**Outward shift of the neighbours and maximum gap near the Fermi level: results for point defects in crystals that contain selenium**

For 10 point defects in crystals that contain selenium, we calculated outward shift of the neighbours and maximum gap near the Fermi level with PBEsol in Quantum ESPRESSO. The results are in the table.

| crystal | crystal structure | defect | mean outward shift of neighbours (Å) | max. gap near the Fermi level (eV) |
|---|---|---|---|---|
| Zn6TeSe3S2 | P3m1 | Se-on-S antisite (site 2 of 2), cell of 36 atoms | 0.089 | 0.30 |
| Fe2Se3O9 | P6_3/m | Fe vacancy, cell of 27 atoms | 0.538 | 0.47 |
| Li2Cu2TeSe | P4mm | Te-on-Se antisite, cell of 24 atoms | 0.074 | 0.52 |
| Bi2SeO2 | I4/mmm | O vacancy, cell of 24 atoms | −0.037 | 0.57 |
| Cd2SeS | R3m | Se-on-S antisite, cell of 28 atoms | 0.087 | 0.58 |
| CdSe | wurtzite | Cd vacancy, cell of 35 atoms | −0.212 | 0.63 |
| ZnCdSe2 | R3m | Zn vacancy, cell of 27 atoms | −0.082 | 0.87 |
| Zr3Se2S4 | – | Se vacancy, sheet, cell of 26 atoms | 0.318 | 1.05 |
| Pb2SeS | P3m1 | S-on-Se antisite, cell of 36 atoms | −0.068 | 1.09 |
| Ca6SeSO4 | P-3m1 | Ca vacancy (next to 3 O and 3 S), cell of 35 atoms | 0.105 | 1.43 |

The maximum gap near the Fermi level and the outward shift of the neighbours show no clear relation in this table. The outward shift of the neighbours is largest for the Fe vacancy in Fe2Se3O9, with 0.538 Å, and smallest for the Cd vacancy in CdSe, with −0.212 Å. For the 3 crystals that contain cadmium, the outward shift of the neighbours averages −0.069 Å. The remaining crystals average 0.146 Å.